The table below summarises the maximum shift of a host atom, defect formation energy and outward shift of the neighbours of 14 barium vacancies. All values were obtained from PET-OMat-S calculations performed in UPET 0.3.1.

\begin{tabular}{lrrrrr}
\hline
crystal & crystal structure & defect & max. shift of a host atom (Å) & defect formation energy (eV) & mean outward shift of neighbours (Å) \\
\hline
BaBr2 & Pnma & Ba vacancy, cell of 23 atoms & 1.839 & 0.41 & -0.085 \\
AcBa3 & P6\_3/mmc & Ba vacancy, cell of 23 atoms & 0.197 & 1.01 & -0.036 \\
K2BaSi4 & Ima2 & Ba vacancy (16-fold site), cell of 27 atoms & 0.734 & 2.10 & -0.022 \\
BaMn2As2 & I4/mmm & Ba vacancy, cell of 24 atoms & 0.167 & 2.13 & -0.025 \\
BaTi2Sb2S & P4/mmm & Ba vacancy, cell of 23 atoms & 0.512 & 2.52 & -0.049 \\
BaSi2 & P6/mmm & Ba vacancy, cell of 35 atoms & 0.065 & 2.64 & 0.019 \\
Ba3Zn2Au2P4 & P-3m1 & Ba vacancy (next to 6 Au and 6 P), cell of 32 atoms & 0.066 & 3.01 & 0.000 \\
BaAgBi & P6\_3/mmc & Ba vacancy, cell of 23 atoms & 0.089 & 3.09 & -0.021 \\
BaS & rock salt & Ba vacancy, cell of 31 atoms & 0.173 & 6.61 & 0.173 \\
Ba2LaTaCu2O8 & P4/mmm & Ba vacancy, cell of 27 atoms & 0.200 & 7.14 & 0.051 \\
Ba2ZrO4 & I4/mmm & Ba vacancy, cell of 34 atoms & 0.278 & 7.25 & 0.176 \\
BaCaGe2O6 & P4/mmm & Ba vacancy, cell of 39 atoms & 0.086 & 7.58 & 0.054 \\
BaZrO3 & cubic perovskite & Ba vacancy, cell of 39 atoms & 0.108 & 7.90 & 0.108 \\
Ba2ZrSnO6 & I4/m & Ba vacancy, cell of 29 atoms & 0.092 & 8.42 & 0.061 \\
\hline
\end{tabular}

On the whole, the data show a positive tendency, with a higher defect formation energy mostly found alongside a larger outward shift of the neighbours. Comparing the Ba vacancy in BaS with the Ba vacancy in BaCaGe2O6 illustrates a departure from the trend. With an outward shift of the neighbours of 0.173 Å against 0.054 Å, the Ba vacancy in BaS might be expected to follow the pattern, yet its defect formation energy of 6.61 eV is lower than the 7.58 eV found for the Ba vacancy in BaCaGe2O6. A further exception is found for the Ba vacancy in Ba2ZrO4 and the Ba vacancy in Ba2ZrSnO6: the Ba vacancy in Ba2ZrO4 has the larger outward shift of the neighbours of the two (0.176 Å against 0.061 Å), yet its defect formation energy (7.25 eV) is lower than that of the Ba vacancy in Ba2ZrSnO6 (8.42 eV). Of the crystals considered, the Ba vacancy in Ba2ZrSnO6 has the highest defect formation energy, at 8.42 eV, whereas the Ba vacancy in BaBr2 has the lowest, at 0.41 eV. The mean defect formation energy is 7.66 eV for the 5 crystals that contain oxygen and 2.61 eV for all others.

The defects considered are neutral, with formation energies referenced to exchange of atoms with the elemental phases.